**Overview of the calculated mean nearest-neighbour distance, density and lattice parameter c of crystals of space group Cm**

Calculations with HISS in the unnamed code were carried out for 15 crystals of space group Cm. The resulting mean nearest-neighbour distance, density and lattice parameter c are summarized in the table. The column of mean atomic masses is given by the formula of each crystal rather than by the calculations.

| crystal | mean nearest-neighbour distance (Å) | density (g/cm³) | mean atomic mass (u) | c (Å) |
|---|---|---|---|---|
| B2AsP | 1.9762 | 4.270 | 32 | 5.6437 |
| ScZnCuSe3 | 2.4641 | 4.733 | 68 | 5.7492 |
| B4As3P | 2.0043 | 4.814 | 37 | 5.7176 |
| ZnAlCuSe3 | 2.3883 | 4.923 | 65 | 5.6428 |
| Zn3In3AsP2Te3 | 2.4834 | 5.390 | 88 | 7.3880 |
| ZnGaCuSe3 | 2.3987 | 5.441 | 73 | 5.6500 |
| Zn3In3As2PTe3 | 2.5005 | 5.513 | 92 | 7.4265 |
| ZnInCuSe3 | 2.4581 | 5.560 | 80 | 5.7503 |
| CdAg2PbTeS3 | 2.5562 | 5.806 | 95 | 7.4577 |
| CdCu2PbTeS3 | 2.4174 | 5.835 | 84 | 6.9752 |
| LaY3O6 | 2.2570 | 5.891 | 50 | 6.5656 |
| Al2GaCd3Bi3Te3 | 2.7172 | 6.175 | 123 | 7.9099 |
| AlGa2Cd3Bi3Te3 | 2.7210 | 6.357 | 126 | 7.9165 |
| La3YO6 | 2.3365 | 6.414 | 60 | 6.6454 |
| HgCdSe2 | 2.6469 | 6.817 | 118 | 7.4885 |

Values of the lattice parameter c range from 5.6428 Å for ZnAlCuSe3 to 7.9165 Å for AlGa2Cd3Bi3Te3. Crystals with a larger lattice parameter c tend to have a higher mean atomic mass as well.

One deviation is seen for LaY3O6 compared with ZnGaCuSe3: the lattice parameter c is larger for LaY3O6 (6.5656 Å) than for ZnGaCuSe3 (5.6500 Å), whereas the mean atomic mass of LaY3O6 (50 u) is lower than that of ZnGaCuSe3 (73 u). For B2AsP and ZnGaCuSe3, the lattice parameter c is almost identical (5.6437 Å against 5.6500 Å), whereas the mean atomic mass differs clearly (32 u against 73 u). Along the series ZnAlCuSe3 5.6428 Å, ZnGaCuSe3 5.6500 Å, ZnInCuSe3 5.7503 Å, in which one element is replaced by the next member of its group, the lattice parameter c rises at each step.